**The Debye temperatures of crystals of three elements**

In this section we look at 13 crystals of three elements, whose Debye temperatures were calculated with PET-OMat-S in UPET and are given in the table below. The mean atomic mass in the table is not a result of the calculations but follows directly from the formula.

| crystal | structure | mean atomic mass (u) | elastic Debye temperature (K) |
|---|---|---|---|
| TiCrC2 | P4/mmm | 31.0 | 818 |
| VMoGe4 | Pmc2_1 | 72.9 | 449 |
| BaGa3Cu | I4mm | 82.0 | 249 |
| AlFe3C | Pm-3m | 41.3 | 675 |
| AlGa3Co4 | Im-3m | 59.0 | 419 |
| Mg4MoN4 | P-43m | 27.7 | 660 |
| TiAgPt2 | P-6m2 | 136.5 | 227 |
| TiTaN2 | P-3m1 | 64.2 | 578 |
| Pt4Bi5P3 | R3 | 159.8 | 208 |
| CdNiTe2 | R-3m | 106.6 | 199 |
| AlCoNi2 | R3m | 50.8 | 475 |
| VW2N3 | Amm2 | 76.8 | 571 |
| HfNb4C3 | P6_3/mmc | 73.3 | 394 |

In most cases, a crystal with a higher Debye temperature has a lower mean atomic mass, though this should be read as a tendency rather than a strict rule. Looking closely, VW2N3 and AlGa3Co4 do not fit the pattern. The Debye temperature is 571 K for VW2N3 and 419 K for AlGa3Co4, while the mean atomic mass is 76.8 u for VW2N3 and 59.0 u for AlGa3Co4, so the mean atomic mass of VW2N3 is higher. For the 3 crystals that contain carbon, the mean Debye temperature is 629 K, and for all the others it is 404 K.